For this entry we calculated the formation energy and maximum atomic spin moment of 10 crystals of space group P4/mmm that contain cobalt, using PBE+U as implemented in VASP. Unlike the other columns, the mean atomic mass is simply worked out from the formula.

```
crystal,formation energy (eV/atom),mean atomic mass (u),max. spin moment of an atom (μB)
Gd2In8Co,-0.31,117.5,6.9
Gd4Ga16Co3,-0.49,83.5,6.9
GdYCo4B4,-0.55,52.5,6.9
SrCo7O9,-1.20,37.9,2.3
RbTa3Co2O10,-2.50,56.6,2.7
K3CoNi2F9,-2.67,31.0,2.8
Rb3Fe2CoF9,-2.73,39.9,3.8
K2ZnCoF6,-2.74,31.6,2.8
K3Fe2CoF9,-2.75,30.6,3.8
Cs2MnCoF6,-2.80,49.4,4.7
```

The highest formation energy belongs to Gd2In8Co, with −0.31 eV/atom, and the lowest formation energy to Cs2MnCoF6, with −2.80 eV/atom. On the whole, the mean atomic mass goes up as the formation energy goes up. Expect some exceptions. For K3CoNi2F9 and Cs2MnCoF6 the rule breaks down. The formation energy is −2.67 eV/atom for K3CoNi2F9 and −2.80 eV/atom for Cs2MnCoF6, while the mean atomic mass is 31.0 u for K3CoNi2F9 and 49.4 u for Cs2MnCoF6, so the mean atomic mass of K3CoNi2F9 is lower. Split the table in two: the 3 crystals that contain gadolinium average −0.45 eV/atom in formation energy, and the rest average −2.48 eV/atom.